### On the band gaps of crystals with the zinc-blende structure

For 8 crystals with the zinc-blende structure, the band gaps were calculated with r2SCAN using VASP 6.6.1, and the results are given in the following table. The crystal structures had been relaxed with PBE before these calculations were made. No calculation was needed for the mean atomic mass, which was derived from the formula of each crystal.

| crystal | band gap (eV) | mean atomic mass (u) |
|---|---|---|
| InAs | 0.000 | 95 |
| PdSe | 0.000 | 93 |
| GdO | 0.000 | 87 |
| AlSb | 1.519 | 74 |
| CrSe | 0.000 | 65 |
| GeC | 1.905 | 42 |
| AlP | 1.961 | 29 |
| SiC | 1.737 | 20 |

On the whole, where the band gap was larger, the mean atomic mass was lower. One exception was AlSb, whose band gap of 1.519 eV was larger than the 0.000 eV of CrSe, while its mean atomic mass, 74 u, was higher than that of CrSe, 65 u.